## Calculated outward shift of the neighbours and maximum shift of a host atom for point defects in crystals that contain niobium

For 9 point defects in crystals that contain niobium I calculated the outward shift of the neighbours and maximum shift of a host atom with PET-MAD-S 1.6, using UPET 0.3.1, and collected the results in the table below.

| crystal | crystal structure | defect | mean outward shift of neighbours (Å) | max. shift of a host atom (Å) |
|---|---|---|---|---|
| Ta3Nb2C5 | C2/m | C vacancy (site 1 of 3), cell of 29 atoms | 0.057 | 0.07 |
| Ti3NbSi4 | Pmmm | Si vacancy (site 2 of 2), cell of 31 atoms | −0.032 | 0.23 |
| HfTaNb2C4 | P4mm | Nb vacancy (site 1 of 2), cell of 31 atoms | −0.009 | 0.09 |
| ZrNb3B8 | P6/mmm | Zr-on-Nb antisite, cell of 24 atoms | 0.013 | 0.02 |
| TiNbAl6 | C2/m | Al vacancy (next to 8 Al, 2 Nb and 2 Ti), cell of 23 atoms | −0.015 | 0.06 |
| TiNb7N8 | Pmm2 | N vacancy (site 1 of 4), cell of 31 atoms | −0.015 | 0.05 |
| NbPS | Immm | S-on-Nb antisite, cell of 30 atoms | 0.101 | 0.21 |
| TiNbCN | R3m | Nb vacancy, cell of 27 atoms | 0.022 | 0.11 |
| TiNbW2Si4 | Pmm2 | Ti-on-W antisite (next to 4 Nb, 6 Si and 2 W), cell of 32 atoms | 0.022 | 0.05 |

Sorting by maximum shift of a host atom doesn't put the outward shift of the neighbours values in any recognisable order for this table. In this set, the S-on-Nb antisite in NbPS has the largest outward shift of the neighbours, 0.101 Å, and the Si vacancy in Ti3NbSi4 the smallest, −0.032 Å. Among the 5 crystals that contain titanium, the mean outward shift of the neighbours is −0.004 Å. The remaining crystals give 0.041 Å.